### Volume per atom and density of crystals that contain tin

Table entries give the volume per atom and density for 17 crystals that contain tin. These values come from PBE+D3(BJ) calculations carried out in VASP 6.6.1. The mean atomic mass requires no calculation of the crystal. It is fixed by the composition.

| crystal | structure | mean atomic mass (u) | volume per atom (Å³) | density (g/cm³) |
|---|---|---|---|---|
| CoSn | P6/mmm | 89 | 16.59 | 8.89 |
| SnPbO2 | P4mm | 89 | 18.64 | 7.97 |
| SnO | CsCl type | 67 | 14.91 | 7.50 |
| SnO2 | fluorite | 50 | 11.16 | 7.47 |
| Sn3O | Cu3Au type | 93 | 21.08 | 7.33 |
| Sn3Te | Cu3Au type | 121 | 27.86 | 7.21 |
| SnO2 | R-3m | 50 | 12.89 | 6.47 |
| SnO | P4/nmm | 67 | 17.45 | 6.41 |
| Sn8HSe8 | F-43m | 93 | 24.89 | 6.21 |
| SnO | Pmn2_1 | 67 | 18.50 | 6.05 |
| SnSe2 | P-3m1 | 92 | 25.58 | 5.99 |
| SnSe2 | C2/c | 92 | 25.64 | 5.97 |
| Sn4Se3S | P2_1 | 93 | 26.04 | 5.93 |
| SnAs2Se2 | P-3m1 | 85 | 28.49 | 4.97 |
| Cs2SnI6 | Fm-3m | 127 | 43.84 | 4.82 |
| SnSe | P-6m2 | 99 | 36.85 | 4.45 |
| SnH3 | R-3c | 30 | 15.17 | 3.33 |

The volume per atom ranges from 11.16 Å³ for SnO2 (fluorite) to 43.84 Å³ for Cs2SnI6. The table shows a tendency for the volume per atom to grow as the mean atomic mass grows. Sn3O and SnAs2Se2 run against this tendency. Sn3O has the higher mean atomic mass (93 u against 85 u), yet its volume per atom is smaller (21.08 Å³ against 28.49 Å³).